This section reports calculated values of the mean nearest-neighbour distance, density of states near the Fermi level and surface energy for 6 films that contain tungsten. All calculations were carried out in CP2K at the rev-vdW-DF2 level.

```
crystal      crystal structure    film  mean nearest-neighbour distance (Å)  DOS within 0.2 eV of the Fermi level (states/eV per atom)  surface energy (J/m²)
NbW2(10-10)          CdI2 type  15.6 Å                                2.686                                                      0.692                  3.650
WMo(010)                  Cmmm   6.7 Å                                2.680                                                      0.917                  3.430
WMo2(001)                 Fmmm  13.4 Å                                2.686                                                      0.792                  3.113
WSi2(001)               I4/mmm  15.6 Å                                2.590                                                      0.395                  2.701
WSiGe(110)                I4mm  18.4 Å                                2.591                                                      0.502                  2.187
WP2(100)                  C2/m  14.9 Å                                2.418                                                      0.459                  1.833
```

The crystals WMo(010) and WSi2(001) mark the two ends of the range in density of states near the Fermi level, with 0.917 states/eV per atom and 0.395 states/eV per atom, respectively. The mean nearest-neighbour distance and the density of states near the Fermi level show a broad tendency to go together. Crystals with a larger mean nearest-neighbour distance mostly also have a higher density of states near the Fermi level. Against this tendency, NbW2(10-10) has a larger mean nearest-neighbour distance than WMo(010) (2.686 Å and 2.680 Å) but a lower density of states near the Fermi level (0.692 states/eV per atom and 0.917 states/eV per atom). The crystals NbW2(10-10) and WMo(010) have nearly the same mean nearest-neighbour distance (2.686 Å and 2.680 Å) but clearly different values of density of states near the Fermi level (0.692 states/eV per atom and 0.917 states/eV per atom).